Using PBE+D3(BJ) within VASP, we calculated the formation energy, density, mean nearest-neighbour distance and lattice parameter b of 10 crystals of space group P1 that contain sulfur. The results are collected in the table.

```
crystal	formation energy (eV/atom)	density (g/cm³)	mean nearest-neighbour distance (Å)	b (Å)
Se5S4	-0.003	4.02	2.26	6.3754
SeS	-0.017	3.87	2.20	6.2234
Se2S7	-0.051	2.95	2.11	6.2758
In4Sb4Te10SeS	-0.196	6.44	2.86	8.5262
ZnCdAsPS6	-0.399	3.77	2.21	6.1222
PtSeS	-0.413	9.15	2.44	6.0204
SnSeS	-0.445	5.28	2.63	6.5000
W4Se3S5	-0.798	8.54	2.44	6.4044
Mo3Se2S4	-0.898	5.86	2.43	5.5290
TaW2MoS8	-1.019	7.14	2.41	6.4025
```

In general, the mean nearest-neighbour distance is larger where the density is higher, although the relation is not strict. A counterexample is given by TaW2MoS8 and SnSeS. With a density of 7.14 g/cm³, TaW2MoS8 exceeds SnSeS (5.28 g/cm³) in this respect, but its mean nearest-neighbour distance, 2.41 Å, is smaller than the 2.63 Å found for SnSeS.